Table of elastic constant C33, elastic constant C11 and density: crystals of space group P-3m1

The table lists the elastic constant C33, elastic constant C11 and density of 16 crystals of space group P-3m1, calculated with MACE-MPA-0 in MACE.

| crystal | C33 (GPa) | C11 (GPa) | density (g/cm³) |
|---|---|---|---|
| HfMo2N3 | 594.54 | 459 | 10.580 |
| TaNb2C3 | 554.06 | 592 | 9.818 |
| CoMoP2 | 432.46 | 313 | 6.971 |
| NiRu2 | 402.06 | 508 | 10.976 |
| HfCu2GeO4 | 298.88 | 174 | 6.959 |
| Ti4In2BO | 247.09 | 178 | 6.096 |
| CoCu5 | 247.04 | 237 | 8.822 |
| Ni2RuSi6 | 245.20 | 185 | 5.092 |
| Fe5Ni | 231.34 | 180 | 7.949 |
| NiPtSe2 | 196.79 | 116 | 9.704 |
| Y2O3 | 159.69 | 248 | 5.410 |
| GdMn2Sb2 | 94.87 | 70 | 6.932 |
| CaSi2Ge2 | 82.95 | 69 | 3.786 |
| Mg2CdSb2 | 59.25 | 52 | 4.812 |
| RbK2Cr2AgO8 | 57.96 | 39 | 3.399 |
| RbAg3O2 | 6.96 | 30 | 4.875 |

The elastic constant C33 and the density mostly rise together across the table. The tendency fails for HfCu2GeO4 and NiPtSe2. Although HfCu2GeO4 has the higher elastic constant C33, 298.88 GPa against 196.79 GPa, its density of 6.959 g/cm³ is lower than the 9.704 g/cm³ of NiPtSe2. The elastic constant C33 barely differs between CoCu5 (247.04 GPa) and Ni2RuSi6 (245.20 GPa), while the density does: 8.822 g/cm³ against 5.092 g/cm³.